Calculations with mBJ in VASP provide the minimum direct gap and effective electron mass of the 7 crystals of space group P2 compiled below. The crystal structures had been relaxed beforehand with PBEsol. The column for mean atomic mass is derived from the formula and does not depend on the calculations. The calculations say nothing about whether all of these crystals can be made, and some of them exist only on paper.

```
crystal     minimum direct gap (eV)  mean atomic mass (u)  electron mass (mₑ)
LuScTa2O8                       5.4                    59               2.041
ZrSn3O8                         4.2                    48               0.406
SiSn3O8                         3.1                    43               0.283
LuYTa2O8                        5.6                    63               2.352
ZrSiGePbO8                      2.7                    44               0.491
ZnCdW2O8                        4.0                    56               2.857
HfSiGePbO8                      2.7                    51               0.434
```

A larger minimum direct gap generally goes with a higher mean atomic mass in this set. The tendency does not hold for SiSn3O8 relative to HfSiGePbO8: with 3.1 eV against 2.7 eV, SiSn3O8 has the larger minimum direct gap, but its mean atomic mass of 43 u is lower than that of HfSiGePbO8, 51 u. A mean minimum direct gap of 2.8 eV is found for the 3 crystals that contain silicon, against 4.8 eV for the rest.